**Maximum atomic spin moment, band gap and formation energy of crystals that contain barium**

The table below lists the maximum atomic spin moment, band gap and formation energy of 9 crystals that contain barium, all calculated with PBEsol in the unnamed plane-wave code.

```
crystal,max. spin moment of an atom (μB),band gap (eV),formation energy (eV/atom)
Ba2VSbO6 (Pm),0.379,0.0,-2.299
Ba2SrFe3O9 (P-3m1),2.763,0.0,-2.047
Ba4Co2Cu4Se3SO4 (Amm2),1.968,0.0,-1.324
Ba2TiMnSe6 (P-3m1),2.685,0.0,-1.319
BaLaFe2O6 (R32),2.585,0.0,-2.273
Ba2Fe2H2Se2O (I4/mmm),3.249,0.0,-0.881
Ba4Co2Cu4SeS3O4 (Amm2),1.692,0.0,-1.360
BaHfV2O7 (Imma),1.070,0.0,-2.721
Ba2Mn2Bi2O (P6_3/mmc),3.505,0.0,-0.826
```

Of the crystals listed, Ba2Mn2Bi2O has the highest formation energy, -0.826 eV/atom, and BaHfV2O7 the lowest, -2.721 eV/atom. On the whole, the maximum atomic spin moment is larger where the formation energy is higher. Ba4Co2Cu4Se3SO4 and Ba2SrFe3O9 show that the rule can fail. The formation energy is higher for Ba4Co2Cu4Se3SO4 (-1.324 eV/atom) than for Ba2SrFe3O9 (-2.047 eV/atom), whereas the maximum atomic spin moment is smaller for Ba4Co2Cu4Se3SO4 (1.968 μB) than for Ba2SrFe3O9 (2.763 μB). A further exception is found for Ba4Co2Cu4SeS3O4 and BaLaFe2O6. The formation energy of Ba4Co2Cu4SeS3O4 is higher (-1.360 eV/atom against -2.273 eV/atom), yet its maximum atomic spin moment is smaller (1.692 μB against 2.585 μB). Ba2VSbO6 and BaLaFe2O6 have nearly the same formation energy (-2.299 eV/atom and -2.273 eV/atom), but clearly different values of maximum atomic spin moment, 0.379 μB and 2.585 μB. If we separate the 4 crystals that contain selenium from the others, their mean formation energy is -1.221 eV/atom against -2.033 eV/atom.

The band gaps from PBEsol are, as a rule, smaller than measured band gaps.